# Substitution energy and distance to the site's neighbours for a set of point defects in crystals that contain lutetium: calculated values

This section reports calculated substitution energy and distance to the site's neighbours for 13 point defects in crystals that contain lutetium. All values were obtained with PBEsol as implemented in VASP.

```
crystal    crystal structure                                                             defect  substitution energy (eV)  mean distance to neighbours (Å)
LuNiBi                 I-4m2  Te-doped, −1% biaxial strain in the (001) plane, cell of 24 atoms                     -0.32                           2.6635
Lu2MgS4               spinel                                         Cd-doped, cell of 28 atoms                      1.62                           2.5169
NaLuS2                  R-3m                                         As-doped, cell of 28 atoms                      3.43                           2.8381
LuNiSb          half-Heusler                                         Hf-doped, cell of 24 atoms                      0.69                           2.5785
LuPO4               I4_1/amd                                         Sr-doped, cell of 36 atoms                      4.59                           2.4177
LuTaO4                  C2/c                                         Nb-doped, cell of 24 atoms                      0.40                           1.8976
LuCu2O4               I4_1/a                                         Hg-doped, cell of 28 atoms                      1.60                           2.2340
LuYTa2O8                  C2                                         Nb-doped, cell of 24 atoms                      0.40                           1.8978
LuNbSi2O8              I-4m2                                         Fe-doped, cell of 36 atoms                      5.98                           1.7221
LuNi2B2C              I4/mmm                                          O-doped, cell of 30 atoms                      1.23                           1.3424
LuFe2            cubic Laves                                         Zn-doped, cell of 24 atoms                      0.10                           2.5471
LuYO3                   P3m1                                         Sc-doped, cell of 30 atoms                      0.60                           2.0465
LuScTa2O8                 P2                                         Mo-doped, cell of 24 atoms                      3.86                           1.9819
```

- Of the crystals in the table, As-doped NaLuS2 has the largest distance to the site's neighbours at 2.8381 Å, and O-doped LuNi2B2C the smallest at 1.3424 Å.
- For the crystals listed, the distance to the site's neighbours gives no reliable indication of the substitution energy.
- Among the crystals in the table, 7 contain oxygen. Their mean distance to the site's neighbours is 2.0282 Å, while that of the rest is 2.4144 Å.

Defect energies are stated for neutral defects, with atoms exchanged with the pure elements.